## Data on crystals of space group P1: bulk modulus and Debye temperature

The values in this table are calculated bulk modulus and Debye temperature for 16 crystals of space group P1, obtained with PET-MAD-S 1.6 as implemented in UPET.

```
crystal	bulk modulus (GPa)	elastic Debye temperature (K)
ScAlCu2SeS3	73.83	284.78
Zr3WO8	197.71	525.99
Cd4HgTe4Se	39.41	150.73
Si4Ge4Sn3Pb	58.17	273.96
Ta2NbW3C5	301.94	472.58
In2Se2S	25.08	182.25
HfZn3AlGa2	85.13	326.92
Mg3ZnSi4N8	177.17	845.72
Mg4SiGe3N8	161.66	712.63
Al2Ga4As3P3	71.76	384.15
AlTlCu2SeS3	69.53	272.89
Ga4B2Sb3P3	77.73	390.64
ScGa4In3N8	159.26	484.01
GaInAu2S6	26.59	206.96
Si5C7	200.27	1040.91
Hf2NbWO8	215.50	446.68
```

The bulk modulus is highest for Ta2NbW3C5 (301.94 GPa) and lowest for In2Se2S (25.08 GPa). A higher Debye temperature is, as a rule, accompanied by a higher bulk modulus. Compare Mg3ZnSi4N8 and Ta2NbW3C5: the Debye temperature is 845.72 K for Mg3ZnSi4N8 and 472.58 K for Ta2NbW3C5, while the bulk modulus is 177.17 GPa and 301.94 GPa. So the crystal with the higher Debye temperature here has the lower bulk modulus. The same holds for Mg4SiGe3N8 and Hf2NbWO8: although the Debye temperature of Mg4SiGe3N8 is higher, at 712.63 K against 446.68 K for Hf2NbWO8, the bulk modulus of Mg4SiGe3N8 is lower, at 161.66 GPa against 215.50 GPa. The 3 crystals that contain tungsten have a mean bulk modulus of 238.38 GPa, the others one of 94.28 GPa.